The table holds 14 crystals that contain tin. It lists their volume per atom and density. VASP 6.6.1 was used to compute these with PBE. Mean atomic mass is taken from the formula. It is not part of the computed results.

| crystal | structure | volume per atom (Å³) | density (g/cm³) | mean atomic mass (u) |
|---|---|---|---|---|
| SnF3 | P6/mmm | 18.1 | 4.02 | 44 |
| MgSnN | P4_2/mmc | 19.0 | 4.57 | 52 |
| Si3Sn2 | P6_3/mmc | 21.4 | 4.99 | 64 |
| SiGe3Sn2 | I4/mmm | 26.8 | 4.99 | 81 |
| Zn3SnO3 | P6/mmm | 16.7 | 5.16 | 52 |
| Sn3S2 | P-3m1 | 25.1 | 5.56 | 84 |
| Sn4Se3S | P1 | 27.6 | 5.59 | 93 |
| Sn7O16 | P2/m | 13.3 | 5.88 | 47 |
| SrHfSn3 | R-3m | 33.6 | 6.15 | 124 |
| Ge2Sn | Fmmm | 22.3 | 6.56 | 88 |
| Sn2Sb3Te | I4/mmm | 30.6 | 6.61 | 122 |
| CuSn4 | I4/m | 24.6 | 7.27 | 108 |
| Nb2SnTe3 | Cmmm | 25.7 | 7.39 | 115 |
| Sn2Bi2Te | P-3m1 | 32.8 | 7.93 | 157 |

- The mean atomic mass mostly grows with the density. A few crystals may break this pattern.
- An exception: Sn7O16 has a density of 5.88 g/cm³, above the 4.99 g/cm³ of SiGe3Sn2. Its mean atomic mass, 47 u, is lower than the 81 u of SiGe3Sn2.
- Why is SiGe3Sn2 less dense than Sn7O16 despite its heavier atoms? The answer is the volume per atom. It is 26.8 Å³ for SiGe3Sn2 and 13.3 Å³ for Sn7O16. Density is the mean atomic mass over this volume. The volume difference is the whole reason.
- Compare also CuSn4 with SrHfSn3. The density is higher for CuSn4, at 7.27 g/cm³ against 6.15 g/cm³. The mean atomic mass does not follow. For CuSn4 it is 108 u, and for SrHfSn3 it is 124 u, so it is lower for CuSn4.
- The heavier atoms of SrHfSn3 would raise its density. The larger volume per atom lowers it more. That volume is 33.6 Å³, compared with 24.6 Å³ for CuSn4. Since density is mean atomic mass over volume per atom, SrHfSn3 ends up less dense than CuSn4.